Films that contain palladium: calculated work function and density of states near the Fermi level

The work function and density of states near the Fermi level of 11 films that contain palladium are tabulated below. I obtained them from calculations with PBE, carried out in VASP.

```
crystal,crystal structure,film,work function (eV),DOS within 0.2 eV of the Fermi level (states/eV per atom)
Pd2Pt6Si3Ge(100),–,"8 Å, Pd at the surface",5.0,0.616
PdSe2(010),Pa-3,9.4 Å,4.9,0.416
PdSi(100),Pnma,11.1 Å,4.8,0.414
PdPtSi(10-10),P-62m,11.2 Å,4.8,0.286
Ni2PdGe3(010),–,"10 Å, Pd at the surface",4.6,0.343
CoPd(11-20),R-3m,5.4 Å,4.5,1.280
Al4AuPd(11-20),R-3m,8.5 Å,4.4,0.441
AgAuPd(001),–,"12 Å, Ag at the surface",4.3,0.407
AuPdSnPb(11-20),–,"8 Å, Pb at the surface",4.1,0.660
TiPd(001),Pmma,9.8 Å,3.9,1.222
MgPd(110),CsCl type,4.5 Å,3.9,0.354
```

Averaged over the 3 crystals that contain silicon, the work function is 4.9 eV, against 4.3 eV for the rest. Work function and density of states near the Fermi level do not appear to be related in any obvious way here.